The table below lists the work function and density of states near the Fermi level of 9 films that contain molybdenum, all calculated with LDA in GPAW. These calculations start from structures that had already been relaxed with r2SCAN.

```
crystal        crystal structure    film  work function (eV)  DOS within 0.2 eV of the Fermi level (states/eV per atom)
MoB2(10-11)               P6/mmm   8.2 Å               5.192                                                      0.472
MoP(11-20)               WC type   4.8 Å               4.987                                                      0.419
LiMoC2(11-20)               R-3m   9.2 Å               4.866                                                      0.399
TiMoP2(010)                 Imm2   8.2 Å               4.803                                                      0.671
RuMoSi(110)         half-Heusler  10.2 Å               4.704                                                      0.679
AlMoB(001)                  Cmcm   7.7 Å               4.624                                                      0.505
W6Mo(100)                   C2/m   9.0 Å               4.499                                                      0.750
Ti2MoSi6(001)               C222  19.4 Å               3.933                                                      0.523
TiMoN(110)                I4_1md   5.9 Å               3.838                                                      0.984
```

Among these crystals, MoB2(10-11) has the largest work function (5.192 eV). The smallest value, 3.838 eV, is found for TiMoN(110). One trend stands out: when the density of states near the Fermi level is higher, the work function is in most cases smaller. Exceptions do occur, such as MoB2(10-11) compared with LiMoC2(11-20). With 0.472 states/eV per atom against 0.399 states/eV per atom, MoB2(10-11) has the higher density of states near the Fermi level, but its work function (5.192 eV) is larger than that of LiMoC2(11-20) (4.866 eV). The 3 crystals that contain titanium have a mean work function of 4.191 eV. For the others, the mean is 4.812 eV.